In the following table you will find 18 germanium vacancies together with their maximum shift of a host atom and outward shift of the neighbours. All of these numbers were calculated with PBEsol in GPAW.

\begin{tabular}{lrrrr}
\hline
crystal & crystal structure & defect & max. shift of a host atom (Å) & mean outward shift of neighbours (Å) \\
\hline
Si3Ge7 & Imm2 & Ge vacancy (site 1 of 4), cell of 29 atoms & 2.223 & -0.62 \\
SiGe3 & Imm2 & Ge vacancy (next to 4 Ge), cell of 31 atoms & 0.584 & -0.31 \\
SiGe7 & Pmm2 & Ge vacancy (site 4 of 5), +3\% biaxial strain in the (100) plane, cell of 31 atoms & 0.457 & -0.30 \\
Ge3C & P-6m2 & Ge vacancy (site 3 of 3), cell of 31 atoms & 0.630 & -0.52 \\
WMoSi3Ge & P4mm & Ge vacancy, cell of 23 atoms & 0.150 & -0.05 \\
Ge6SnC & P3m1 & Ge vacancy (site 6 of 6), cell of 31 atoms & 0.564 & -0.20 \\
Si3Ge & R3m & Ge vacancy, +1.5\% biaxial strain in the (0001) plane, cell of 27 atoms & 0.261 & -0.25 \\
Si7Ge5 & R3 & Ge vacancy (site 2 of 5), cell of 23 atoms & 0.433 & -0.40 \\
Si5Ge3 & Amm2 & Ge vacancy (next to 1 Ge and 3 Si), cell of 31 atoms & 0.630 & -0.33 \\
SiGe & Cc & Ge vacancy (next to 1 Ge and 3 Si), cell of 35 atoms & 0.323 & -0.26 \\
Si2Ge3Sn & P3m1 & Ge vacancy (next to 1 Si and 3 Sn), cell of 23 atoms & 0.415 & -0.36 \\
HfGeO4 & I4\_1/a & Ge vacancy, cell of 23 atoms & 0.183 & 0.16 \\
Si2GeC & P3m1 & Ge vacancy (site 2 of 3), cell of 35 atoms & 1.628 & -0.56 \\
Si3Ge3N8 & C2 & Ge vacancy (site 1 of 2), cell of 27 atoms & 0.147 & 0.06 \\
ZnGeN2 & R3m & Ge vacancy, −0.8\% biaxial strain in the (0001) plane, cell of 27 atoms & 0.404 & 0.26 \\
SiGe2C & R3m & Ge vacancy (4-fold site), cell of 27 atoms & 0.498 & -0.41 \\
Si5Ge & Pm & Ge vacancy (site 2 of 2), cell of 23 atoms & 0.331 & -0.11 \\
ZnTl2GeSe4 & I-42m & Ge vacancy, cell of 31 atoms & 0.571 & 0.35 \\
\hline
\end{tabular}

The largest outward shift of the neighbours in the table belongs to the Ge vacancy in ZnTl2GeSe4, at 0.35 Å, and the smallest to the Ge vacancy in Si3Ge7, at -0.62 Å. Crystals with a larger maximum shift of a host atom mostly have a smaller outward shift of the neighbours.

The Ge vacancy in ZnTl2GeSe4 and the Ge vacancy in SiGe go against this: with 0.571 Å against 0.323 Å, the Ge vacancy in ZnTl2GeSe4 has the larger maximum shift of a host atom, while its outward shift of the neighbours (0.35 Å) is larger than that of the Ge vacancy in SiGe (-0.26 Å). The mean outward shift of the neighbours is -0.30 Å for the 13 crystals that contain silicon and 0.01 Å for all other crystals here.